The table below lists the Fermi velocity and volume per atom of 6 crystals that contain vanadium, all calculated with revPBE in VASP 6.6.1.

```
crystal,structure,mean Fermi velocity (×10⁵ m/s),volume per atom (Å³)
VIr,P4/mmm,4.3,14.076
VGeSnC,Pmm2,3.5,19.454
V2SiC,R-3m,2.8,11.755
VC,rock salt,4.5,9.120
VSnPbC,Pmm2,2.8,24.076
VFeC,P3m1,2.2,10.365
```

Among these crystals, the highest Fermi velocity belongs to VC (4.5 ×10⁵ m/s) and the lowest Fermi velocity to VFeC (2.2 ×10⁵ m/s). Judging from these values, Fermi velocity and volume per atom are not related in any evident manner.